Elemental crystals: density of states near the Fermi level and Fermi velocity

Calculated with r2SCAN in VASP 6.6.1, the density of states near the Fermi level and Fermi velocity of 13 elemental crystals are summarized in the following table. For the geometries, we relied on an earlier relaxation with PBE.

```
crystal        DOS within 0.2 eV of the Fermi level (states/eV per atom)  mean Fermi velocity (×10⁵ m/s)
In (P6/mmm)                                                          0.6                          13.262
Co (fcc)                                                             0.7                           5.385
In (I4/mmm)                                                          0.4                          15.273
In (P6_3/mmc)                                                        0.5                          12.045
Ir (hcp)                                                             1.2                           5.316
Cu (fcc)                                                             0.3                          11.413
Bi (Pm-3m)                                                           0.5                          17.398
Ta (hcp)                                                             1.2                           4.966
Ru (fcc)                                                             1.1                           6.922
K (P6_3/mmc)                                                         0.7                           8.383
Ti (P6/mmm)                                                          0.8                           2.185
Li (bcc)                                                             0.4                           9.168
Pd (fcc)                                                             2.1                           2.850
```

Crystals with a higher density of states near the Fermi level tend to have a lower Fermi velocity. One departure from this trend involves Bi and Cu: although the density of states near the Fermi level of Bi is higher (0.5 states/eV per atom versus 0.3 states/eV per atom), its Fermi velocity, 17.398 ×10⁵ m/s, is higher than that of Cu, 11.413 ×10⁵ m/s. In In (P6/mmm) and Li we find one more exception: In (P6/mmm) has the higher density of states near the Fermi level (0.6 states/eV per atom vs. 0.4 states/eV per atom), while its Fermi velocity is higher (13.262 ×10⁵ m/s vs. 9.168 ×10⁵ m/s). For the 3 entries that contain indium, the mean Fermi velocity is 13.527 ×10⁵ m/s, against 7.399 ×10⁵ m/s for the others.